Calculated values of the ionisation energy and electron affinity are presented for 9 sheets that contain antimony. The calculations were carried out with PySCF at the PBE level.

\begin{tabular}{lrr}
\hline
crystal & ionisation energy (eV) & electron affinity (eV) \\
\hline
BiSbTe3 & 4.4 & 3.7 \\
Bi2Sb2Te3Se3 & 5.0 & 4.6 \\
BiSb3Te6 & 5.2 & 4.5 \\
MnBiSbSe4 & 5.2 & 4.9 \\
BiSb3Se6 & 5.6 & 5.0 \\
GeBiSbSe4 & 5.7 & 4.9 \\
Bi2Sb2TeSe5 & 5.8 & 5.2 \\
BiSbSe3 & 5.8 & 5.2 \\
GeBiSbS4 & 6.1 & 5.1 \\
\hline
\end{tabular}

In broad terms, the ionisation energy tends to be higher where the electron affinity is larger. Comparing Bi2Sb2TeSe5 with GeBiSbS4 illustrates a departure from the trend. With an electron affinity of 5.2 eV against 5.1 eV, Bi2Sb2TeSe5 might be expected to follow the pattern, yet its ionisation energy of 5.8 eV is lower than the 6.1 eV found for GeBiSbS4. The mean electron affinity is 5.0 eV for the 6 crystals that contain selenium and 4.4 eV for all others.